Calculations with LDA, run in GPAW, supplied the densities of states near the Fermi level of the 10 crystals of space group R-3m collected in the table below. These calculations started from structures already relaxed with PBE. Unlike the other columns, the mean atomic mass needs no calculation of this kind, since it comes straight from the formula.

| crystal | mean atomic mass (u) | DOS within 0.2 eV of the Fermi level (states/eV per atom) |
|---|---|---|
| Mg2ZnAu3 | 117.5 | 0.354 |
| Al2PBr | 41.2 | 0.433 |
| Mg2Cu3Au | 72.7 | 0.420 |
| Al4Ni2IrRu | 64.8 | 0.543 |
| MgAl | 25.6 | 0.399 |
| Ni4CuAuSn2 | 91.6 | 0.543 |
| CuPt | 129.3 | 0.435 |
| Hf2SiC | 99.3 | 0.364 |
| Lu2Al3Fe | 81.1 | 0.848 |
| TaVC2 | 64.0 | 0.421 |

In this set of crystals, the mean atomic mass does not appear to depend in any clear way on the density of states near the Fermi level. The highest density of states near the Fermi level in the table belongs to Lu2Al3Fe, at 0.848 states/eV per atom, while Mg2ZnAu3 sits at the other end with 0.354 states/eV per atom.